The mean nearest-neighbour distance, longitudinal speed of sound, band gap and transverse speed of sound of crystals that contain tellurium as calculated

Below are 10 crystals that contain tellurium with their mean nearest-neighbour distance, longitudinal speed of sound, band gap and transverse speed of sound. All values are calculated, with PBEsol in the unnamed plane-wave code.

\begin{tabular}{lrrrrr}
\hline
crystal & structure & mean nearest-neighbour distance (Å) & longitudinal speed of sound (km/s) & band gap (eV) & transverse speed of sound (km/s) \\
\hline
Zr3Te2Se & Cmcm & 2.806 & 5.1 & 0.00 & 3.0 \\
Ge3TeSeS & Cm & 2.615 & 4.0 & 0.33 & 2.4 \\
Sc2Ge2Te4Se & Cm & 2.757 & 3.8 & 0.47 & 2.3 \\
Cu4SiGeTe6 & Cm & 2.531 & 3.9 & 0.00 & 2.0 \\
Pb8Te4Se3S & I4/mmm & 3.113 & 3.2 & 0.00 & 1.8 \\
GaCuTe2 & R3m & 2.547 & 3.7 & 0.00 & 1.8 \\
ZnCd3Te2S2 & Cmm2 & 2.506 & 3.7 & 0.48 & 1.8 \\
Ag2GeTeS2 & Imm2 & 2.380 & 3.8 & 0.00 & 1.7 \\
GeSn2TeSe3 & Cm & 2.785 & 3.3 & 0.00 & 1.6 \\
Cd2TeSe & P3m1 & 2.680 & 3.3 & 0.16 & 1.6 \\
\hline
\end{tabular}

I find that a higher longitudinal speed of sound usually goes with a higher transverse speed of sound here. I note Ag2GeTeS2 and Pb8Te4Se3S as one departure from the rule. The longitudinal speed of sound of Ag2GeTeS2 (3.8 km/s) is higher than that of Pb8Te4Se3S (3.2 km/s), and still its transverse speed of sound, 1.7 km/s, is lower than 1.8 km/s.